This table summarizes effective electron mass and band gap of 6 crystals that contain tantalum, as computed at the vdW-DF-C09 level with SIESTA 5.4.2. Before the present calculations, each structure was relaxed with PBEsol.

| crystal | structure | electron mass (mₑ) | band gap (eV) |
|---|---|---|---|
| Ba2TaAlO6 | P4/mmm | 0.4 | 0.784 |
| Ta2Zn3CdN6 | C2 | 0.5 | 1.478 |
| Ta2ZnCd3N6 | C2/m | 0.6 | 0.942 |
| TaZnCdN3 | C2/m | 0.6 | 1.147 |
| YTaGe2O8 | I-4 | 1.1 | 3.327 |
| LuTa4AgO12 | P-1 | 1.5 | 2.355 |

- A larger effective electron mass mostly goes with a larger band gap, though not in every case.
- Compared with Ta2Zn3CdN6, Ta2ZnCd3N6 has a larger effective electron mass (0.6 mₑ versus 0.5 mₑ) and yet a smaller band gap (0.942 eV versus 1.478 eV).
- The 3 crystals that contain cadmium have a mean effective electron mass of 0.6 mₑ, the others 1.0 mₑ.